**Computed elastic constant C12 and volume per atom of crystals that contain lead**

Gathered in the table are 12 crystals that contain lead, together with their elastic constant C12 and volume per atom as calculated with SevenNet using SevenNet-l3i5.

```
crystal             structure  C12 (GPa)  volume per atom (Å³)
MgCdPb2Sb4                I-4       25.4                 38.55
Zn4PbTe2Se3               R3m       34.7                 28.46
PbBiO3       cubic perovskite       56.5                 16.68
NaYPb2O6               P4/mmm       65.2                 14.99
SiGePbC                   R3m       68.9                 18.64
Zr3Cu3AuPb2             P-62m       83.3                 19.21
Na2SnPbO4               P-6m2       84.3                 16.40
Ba2HfPbO6               Fm-3m       88.3                 15.61
MgPbSb4O12              P-31m      109.2                 13.68
PbTiO3       cubic perovskite      113.4                 12.52
Fe2RuPb               Heusler      130.9                 15.38
ZnGa2PbO6               P-6m2      547.4                 12.36
```

Of the crystals in the table, ZnGa2PbO6 has the highest elastic constant C12, at 547.4 GPa, while MgCdPb2Sb4 has the lowest, at 25.4 GPa. In most of these crystals a higher elastic constant C12 is matched by a smaller volume per atom, although this holds as a tendency rather than a rule. One pair that goes against it is Na2SnPbO4 and NaYPb2O6. Although Na2SnPbO4 has the higher elastic constant C12, 84.3 GPa compared with 65.2 GPa, its volume per atom of 16.40 Å³ is larger than the 14.99 Å³ of NaYPb2O6.